Crystals that contain niobium compared by shear modulus and mean nearest-neighbour distance

Here 10 crystals that contain niobium are set side by side by their shear modulus and mean nearest-neighbour distance. Every value was computed with SevenNet-l3i5 using SevenNet.

```
crystal               shear modulus (GPa)  mean nearest-neighbour distance (Å)
KNaNb2O6 (R3m)                         22                                 2.06
Ti2TaNbAl8Ni4 (Fmm2)                   28                                 2.55
Nb2CoNiSi2 (R-3m)                      44                                 2.39
Ca2Nb2O7 (Cmc2_1)                      46                                 2.01
Li2TaNbO6 (R3)                         55                                 1.95
NbW (CsCl type)                        55                                 2.81
TiNb2N3 (P-3m1)                        87                                 2.18
Nb4CN3 (Pm-3m)                         88                                 2.23
Ti3NbO8 (Immm)                         90                                 1.99
Ti2Ta3NbC6 (Pm)                       174                                 2.20
```

The shear modulus and the mean nearest-neighbour distance show no clear connection in this table.